### Computed mean nearest-neighbour distance, shear modulus and maximum zone-centre phonon frequency without LO shift of selected crystals of space group Cm

The table lists the mean nearest-neighbour distance, shear modulus and maximum zone-centre phonon frequency without LO shift of 16 crystals of space group Cm. All values were calculated with PET-OMat-S+D3(BJ) in UPET.

| crystal | mean nearest-neighbour distance (Å) | shear modulus (GPa) | max. phonon at Γ, no LO shift (cm⁻¹) |
|---|---|---|---|
| WMoO4 | 2.0461 | 58.02 | 663.02 |
| YSc2GaN4 | 2.1712 | 100.96 | 632.10 |
| Al8Se5S3 | 2.3758 | 17.65 | 471.45 |
| Ga3Se2S | 2.4095 | 20.09 | 329.33 |
| WMo3Se2S6 | 2.4198 | 35.91 | 447.13 |
| HfPt2Se5S | 2.5092 | 23.48 | 313.89 |
| Ga2In2Se3S | 2.5290 | 16.80 | 286.25 |
| GaIn4Sb2P3 | 2.5411 | 26.29 | 333.31 |
| TiPtSnSe6 | 2.5551 | 23.97 | 321.46 |
| In3AsP2 | 2.5662 | 28.81 | 322.50 |
| Al2InSb2As | 2.5675 | 26.49 | 342.56 |
| MgHgBr2Cl2 | 2.6121 | 8.17 | 271.83 |
| Hf2Sn2Se5S3 | 2.6205 | 21.20 | 310.17 |
| Sb4Te3S3 | 2.8006 | 15.16 | 235.36 |
| Cs6ZnSnSe6 | 2.9218 | 5.36 | 237.06 |
| Bi2I5Br | 3.0188 | 5.71 | 145.00 |

- Where the maximum zone-centre phonon frequency without LO shift is higher, the shear modulus is mostly higher too.
- Al8Se5S3 and In3AsP2 go against this tendency. Al8Se5S3 has the higher maximum zone-centre phonon frequency without LO shift, 471.45 cm⁻¹ against 322.50 cm⁻¹. Yet its shear modulus is lower, 17.65 GPa against 28.81 GPa.
- The shear modulus ranges from 5.36 GPa for Cs6ZnSnSe6 to 100.96 GPa for YSc2GaN4.